The elastic constant C12, elastic constant C11 and effective electron mass of crystals that contain oxygen

This section records the elastic constant C12, elastic constant C11 and effective electron mass calculated for 8 crystals that contain oxygen. All values came from PBE calculations carried out in CP2K.

```
crystal           structure  C12 (GPa)  C11 (GPa)  electron mass (mₑ)
ZnTeO4                F-43m       54.1      57.05                 0.2
LuGa2InO6             P-3m1      122.2     252.23                 0.2
ZrSnO3     cubic perovskite       87.3     295.30                 0.3
AlInO3                  R3c      140.0     351.23                 0.3
ScPb2SbO6             Fm-3m       86.0     244.93                 0.3
BPO4                    I-4      -34.0     146.87                 0.6
HfO2                 rutile      189.8     269.17                 0.8
TiCO4                 F-43m      116.9     161.00                 2.6
```

On the whole, where the elastic constant C12 was higher, the elastic constant C11 was higher too. Compared with ZrSnO3, LuGa2InO6 had a higher elastic constant C12, 122.2 GPa against 87.3 GPa, and yet a lower elastic constant C11, 252.23 GPa against 295.30 GPa, contrary to the tendency. The elastic constant C12 ranged from -34.0 GPa for BPO4 to 189.8 GPa for HfO2.